**Density, formation energy, elastic constant C33 and volume per atom across crystals that contain molybdenum**

6 crystals that contain molybdenum listed. Their density, formation energy, elastic constant C33 and volume per atom were calculated with SevenNet-l3i5+D3(BJ), run in SevenNet.

```
crystal    structure  density (g/cm³)  formation energy (eV/atom)  C33 (GPa)  volume per atom (Å³)
MoTeSe         P-6m2              7.6                      −0.475       50.3                  22.0
WMoSe2S2       P-6m2              7.5                      −0.786       56.7                  18.5
W2Mo2SeS7       P3m1              6.7                      −0.935       53.5                  17.7
Mo4SeS7         P3m1              5.4                      −0.967       59.4                  17.7
MoS2        P6_3/mmc              5.1                      −1.013       62.6                  17.4
Rb3Mo2Cl9   P6_3/mmc              3.3                      −1.529       29.5                  27.2
```

Elastic constant C33 and volume per atom tend to move in opposite directions here. There are exceptions. Compare WMoSe2S2 and W2Mo2SeS7. WMoSe2S2 has the higher elastic constant C33, 56.7 GPa against 53.5 GPa. But its volume per atom is larger, 18.5 Å³ against 17.7 Å³. MoS2 has the highest elastic constant C33 in the table, 62.6 GPa. Rb3Mo2Cl9 has the lowest, 29.5 GPa.